## Crystals that contain zirconium: minimum direct gaps

Calculations with PBE0@PBE in GPAW 26.7.0 gave the minimum direct gaps of 7 crystals that contain zirconium, which are collected in the table. Before these calculations, the structures were relaxed with PBE, which is not the method used here. The column for mean atomic mass is obtained from the formula of each crystal and not from the calculations.

| crystal | structure | mean atomic mass (u) | minimum direct gap (eV) |
|---|---|---|---|
| ZrHfS4 | Pmmn | 66 | 2.524 |
| ZrHf2O6 | P-3m1 | 60 | 6.256 |
| Zr3N4 | I-43d | 47 | 3.566 |
| ZrHfGe2O8 | I-4m2 | 45 | 6.601 |
| ZrO2 | rutile | 41 | 6.327 |
| Zr3GeO8 | Immm | 40 | 4.612 |
| Zr2GeO6 | Immm | 39 | 3.149 |

The minimum direct gap ranges from 2.524 eV for ZrHfS4 to 6.601 eV for ZrHfGe2O8. In this table the mean atomic mass and the minimum direct gap show no clear relation.